## Results for crystals that contain palladium: density of states near the Fermi level and maximum zone-centre phonon frequency without LO shift

I calculated the density of states near the Fermi level and maximum zone-centre phonon frequency without LO shift of 11 crystals that contain palladium with PBE, using GPAW, and the values are collected below.

\begin{tabular}{lrrr}
\hline
crystal & structure & DOS within 0.2 eV of the Fermi level (states/eV per atom) & max. phonon at Γ, no LO shift (cm⁻¹) \\
\hline
LuPd2 & I4/mmm & 0.59 & 137.59 \\
PdIr2 & I4/mmm & 1.32 & 189.63 \\
Al2CdPd & Heusler & 0.57 & 194.41 \\
LuZnAlPd & F-43m & 0.41 & 200.73 \\
Ga2Pd & I4/mcm & 0.40 & 233.01 \\
NiPdGe2 & Pmm2 & 0.31 & 248.57 \\
Mg2Pd & antifluorite & 0.33 & 248.90 \\
LiCdPd2 & Heusler & 0.20 & 327.58 \\
LiMgHgPd & F-43m & 0.36 & 331.12 \\
LiGa2Pd & Heusler & 0.26 & 340.16 \\
Li2InPd & F-43m & 0.38 & 366.16 \\
\hline
\end{tabular}

The maximum zone-centre phonon frequency without LO shift and the density of states near the Fermi level tend to run against each other: a higher maximum zone-centre phonon frequency without LO shift mostly comes with a lower density of states near the Fermi level. An exception to this tendency: Li2InPd has a maximum zone-centre phonon frequency without LO shift of 366.16 cm⁻¹, above the 248.57 cm⁻¹ of NiPdGe2, but its density of states near the Fermi level (0.38 states/eV per atom) is higher than that of NiPdGe2 (0.31 states/eV per atom). The highest density of states near the Fermi level I found is that of PdIr2 (1.32 states/eV per atom). The lowest density of states near the Fermi level is that of LiCdPd2 (0.20 states/eV per atom).